Calculated change in volume per atom and distance to the site's neighbours for point defects in crystals that contain copper

For 8 point defects in crystals that contain copper, the change in volume per atom and distance to the site's neighbours were calculated with EAM using LAMMPS 22 Jul 2025. The values are given below.

```
crystal	crystal structure	defect	change in volume (%)	mean distance to neighbours (Å)
Cu3Pd	Cu3Au type	8.33% Au	2.92	2.661
Cu	hcp	Co-doped, cell of 36 atoms	-0.16	2.557
CuPd	CsCl type	6.25% Pt	0.32	2.634
CuAu3	Cmmm	25% Pt	1.00	2.819
CoCu3	Cmcm	4.17% Au	1.30	2.592
CoCu4	C2/m	8.33% Ni	-0.54	2.539
Cu4Pd	C2/m	Au-doped, cell of 30 atoms	0.51	2.621
Co2Cu4Pt	R3m	25% Ag, −3.6% biaxial strain in the (0001) plane	3.94	2.636
```

Distance to the site's neighbours and change in volume per atom follow each other loosely: the crystals with a larger distance to the site's neighbours are mostly those with a larger change in volume per atom. An exception is found for CuPd with 6.25% Pt and CoCu3 with 4.17% Au: CuPd with 6.25% Pt has the larger distance to the site's neighbours of the two (2.634 Å against 2.592 Å), yet its change in volume per atom is smaller (0.32 % against 1.30 %). Similar distance to the site's neighbours does not mean similar change in volume per atom here: CuPd with 6.25% Pt and Co2Cu4Pt with 25% Ag are at 2.634 Å and 2.636 Å in distance to the site's neighbours, but at 0.32 % and 3.94 % in change in volume per atom.